Here we compare change in volume per atom and distance to the site's neighbours for 6 chromium-doped crystals that contain nitrogen. The values come from calculations with r2SCAN+rVV10, run in the unnamed code.

```
crystal  crystal structure                      defect  change in volume (%)  mean distance to neighbours (Å)
InN               wurtzite  Cr-doped, cell of 48 atoms                −1.067                            1.898
W2N3              P6_3/mmc  Cr-doped, cell of 40 atoms                −0.930                            2.065
Hf3N4                I-43d  Cr-doped, cell of 28 atoms                −0.720                            2.289
MoN                WC type  Cr-doped, cell of 36 atoms                −0.465                            2.193
TiN              rock salt  Cr-doped, cell of 32 atoms                −0.351                            2.086
GaN            zinc blende  Cr-doped, cell of 54 atoms                 0.205                            1.948
```

Cr-doped Hf3N4 has the largest distance to the site's neighbours in the table, at 2.289 Å. Cr-doped InN has the smallest distance to the site's neighbours, at 1.898 Å. Change in volume per atom and distance to the site's neighbours do not follow each other in any clear way in this set.